Crystals of space group I-42m: entropy at 298 K and formation energy

This table gives entropy at 298 K and formation energy for 13 crystals of space group I-42m. They were computed in UPET 0.3.1 at the PET-OMAD-S level. Calculations of this kind do not show whether all of these crystals can be made. Some exist only on paper.

| crystal | entropy at 298 K (J/(K·mol of atoms)) | formation energy (eV/atom) |
|---|---|---|
| Rb2HgSnTe4 | 52 | -0.556 |
| K2HgSnTe4 | 50 | -0.552 |
| In4SbAs3 | 41 | -0.158 |
| Cu2ZnSnSe4 | 39 | -0.365 |
| ZnCu2GeSe4 | 37 | -0.340 |
| Na4MgZn3As4 | 37 | -0.457 |
| Na4Mg3ZnAs4 | 35 | -0.570 |
| ZnCu2SiSe4 | 35 | -0.386 |
| Ga4SbAs3 | 35 | -0.252 |
| In4AsP3 | 34 | -0.200 |
| ZnCu2GeS4 | 30 | -0.493 |
| Al4SbAs3 | 30 | -0.338 |
| Hf4Si3GeS4 | 27 | -1.240 |

The entropy at 298 K and the formation energy show no clear relation in this table. The 3 crystals that contain germanium have a mean formation energy of -0.691 eV/atom, the others one of -0.383 eV/atom. Replacing one element with the next heavier one of its group raises the formation energy each time: Al4SbAs3 -0.338 eV/atom, Ga4SbAs3 -0.252 eV/atom, In4SbAs3 -0.158 eV/atom.